The table summarizes the gap between filled and empty levels and maximum atomic spin moment computed for 6 boron vacancies, using the PBE method as implemented in the unnamed plane-wave code.

```
crystal     crystal structure                       defect  gap between filled and empty levels (eV)  max. spin moment of an atom (μB)
InBO3                    R-3c  B vacancy, cell of 39 atoms                                      0.40                             0.820
GaBO3                    R-3c  B vacancy, cell of 39 atoms                                      0.21                             0.744
RbBe2BO3F2                R32  B vacancy, cell of 35 atoms                                      0.00                             0.643
BPO4                      I-4  B vacancy, cell of 47 atoms                                      0.71                             0.415
BN                   wurtzite  B vacancy, cell of 47 atoms                                      0.47                             0.350
AlB2P3                 Cmc2_1  B vacancy, cell of 71 atoms                                      0.00                             0.116
```

The gaps between filled and empty levels are not ordered in any evident manner by the maximum atomic spin moments.